The following table contains the degree of spin polarisation near the Fermi level, formation energy, maximum atomic spin moment and density of states near the Fermi level of 15 crystals that contain chromium. All values are calculated, using PBEsol in VASP 6.6.1.

| crystal | structure | degree of spin polarisation (%) | formation energy (eV/atom) | max. spin moment of an atom (μB) | DOS within 0.2 eV of the Fermi level (states/eV per atom) |
|---|---|---|---|---|---|
| Y2MnCrO6 | P-6m2 | 97 | -2.72 | 3.575 | 0.25 |
| Zn3CrAs2Cl2 | Cmm2 | 85 | -0.27 | 3.546 | 0.24 |
| La2CrO4 | I4/mmm | 66 | -2.89 | 2.138 | 0.33 |
| CrRhS2O2 | Cmmm | 58 | -0.89 | 2.177 | 0.50 |
| Cr3SiP | P-42_1m | 46 | 0.05 | 1.313 | 0.63 |
| LaCrBiO | P4/nmm | 30 | -1.42 | 2.710 | 0.53 |
| Cr3MoAs4 | P2/m | 27 | -0.12 | 2.536 | 0.72 |
| HfNb2CrC4 | R3m | 24 | -0.52 | 1.612 | 0.45 |
| Sc2CrN2O2 | P-6m2 | 22 | -1.97 | 1.381 | 0.16 |
| HfCr | WC type | 22 | 0.53 | 2.122 | 0.96 |
| ZrTiCrC | P-6m2 | 21 | -0.15 | 2.386 | 0.67 |
| ScCrGa2 | P4/mmm | 18 | -0.23 | 2.371 | 0.69 |
| YCrGe2 | Cmcm | 4 | -0.32 | 2.480 | 0.65 |
| Ta2Nb2CrN5 | C2/m | 4 | -1.04 | 2.378 | 0.41 |
| MnCrP2 | Pnnm | 3 | -0.57 | 0.802 | 0.62 |

The density of states near the Fermi level ranges from 0.16 states/eV per atom for Sc2CrN2O2 to 0.96 states/eV per atom for HfCr. There is a general tendency for the density of states near the Fermi level to be higher in crystals whose formation energy is higher. The tendency does not hold for Zn3CrAs2Cl2 and LaCrBiO. Although the formation energy of Zn3CrAs2Cl2 is higher (-0.27 eV/atom, compared with -1.42 eV/atom), its density of states near the Fermi level of 0.24 states/eV per atom is lower than the 0.53 states/eV per atom of LaCrBiO. Of the crystals in the table, 5 contain oxygen. Their mean density of states near the Fermi level is 0.35 states/eV per atom, while that of the other crystals is 0.60 states/eV per atom.